For 18 crystals of space group P2/m I ran PET-OMat-S calculations in UPET 0.3.1. The table shows the resulting density, minimum optical phonon frequency, maximum zone-centre phonon frequency without LO shift and transverse speed of sound.

\begin{tabular}{lrrrr}
\hline
crystal & density (g/cm³) & min. optical phonon at Γ (cm⁻¹) & max. phonon at Γ, no LO shift (cm⁻¹) & transverse speed of sound (km/s) \\
\hline
CrMo3N4 & 8.525 & -140.3 & 619.0 & 4.89 \\
MnCoSb4 & 8.038 & 76.7 & 277.9 & 2.55 \\
TiPdTe2S2 & 5.670 & -70.0 & 323.1 & 1.87 \\
Co5Pt & 11.458 & 93.4 & 267.0 & 2.88 \\
Y2ScInN4 & 6.048 & 98.6 & 559.9 & 4.08 \\
CoCu2Ag & 9.264 & 77.7 & 252.3 & 2.26 \\
HfTa2N3 & 14.563 & -158.6 & 542.5 & 2.35 \\
HfTaNb2N4 & 11.183 & -184.2 & 532.1 & 2.78 \\
CoNiMo2Si8 & 5.125 & -67.5 & 438.1 & 3.68 \\
Mg3Zn3N4 & 4.341 & 29.7 & 677.2 & 3.11 \\
Ca3Mg3N4 & 2.557 & 43.6 & 688.3 & 4.00 \\
TiTa3O8 & 8.485 & 73.0 & 686.0 & 3.47 \\
Al7Co & 3.396 & -46.2 & 398.5 & 2.69 \\
HfTiNbWN4 & 10.868 & -197.2 & 589.5 & 3.22 \\
TaW7 & 18.602 & 95.0 & 213.1 & 2.59 \\
PdPtTe2S2 & 7.509 & 81.4 & 317.6 & 1.76 \\
HfNb2WN4 & 11.383 & -242.5 & 539.5 & 2.69 \\
FeCo2Ni & 8.753 & 129.5 & 293.5 & 3.10 \\
\hline
\end{tabular}

- I get the highest maximum zone-centre phonon frequency without LO shift for Ca3Mg3N4, 688.3 cm⁻¹, and the lowest maximum zone-centre phonon frequency without LO shift for TaW7, 213.1 cm⁻¹.
- I see a tendency for a higher transverse speed of sound to come with a higher maximum zone-centre phonon frequency without LO shift, with a few entries that don't follow it.
- It doesn't hold for every pair. For FeCo2Ni I get a transverse speed of sound of 3.10 km/s and a maximum zone-centre phonon frequency without LO shift of 293.5 cm⁻¹, for HfTa2N3 a transverse speed of sound of 2.35 km/s and a maximum zone-centre phonon frequency without LO shift of 542.5 cm⁻¹, so FeCo2Ni has the higher transverse speed of sound but its maximum zone-centre phonon frequency without LO shift is lower.
- The 8 crystals that contain nitrogen have a mean maximum zone-centre phonon frequency without LO shift of 593.5 cm⁻¹, the others one of 346.7 cm⁻¹.
- I find almost equal transverse speed of sound values for Mg3Zn3N4 and FeCo2Ni, 3.11 km/s and 3.10 km/s, but a clear gap in the maximum zone-centre phonon frequency without LO shift, 677.2 cm⁻¹ against 293.5 cm⁻¹.

Some frequencies in the table are negative. This is the usual way of writing imaginary frequencies, and their presence means the structure is not stable as given.